The Debye temperature and longitudinal speed of sound given here for 6 elemental crystals are calculated values (BLYP, SIESTA 5.4.2).

```
crystal  structure  elastic Debye temperature (K)  longitudinal speed of sound (km/s)
C          diamond                         2158.8                               17.64
Ru             fcc                          493.8                                6.37
Ti             fcc                          346.5                                5.82
Mg             hcp                          368.6                                5.64
Fe             bcc                          329.4                                5.35
Cu             hcp                          309.0                                4.54
```

A higher longitudinal speed of sound is mostly accompanied by a higher Debye temperature in this table. Although the longitudinal speed of sound of Ti (5.82 km/s) is higher than that of Mg (5.64 km/s), the Debye temperature of Ti (346.5 K) is lower than that of Mg (368.6 K). The Debye temperature ranges from 309.0 K for Cu to 2158.8 K for C.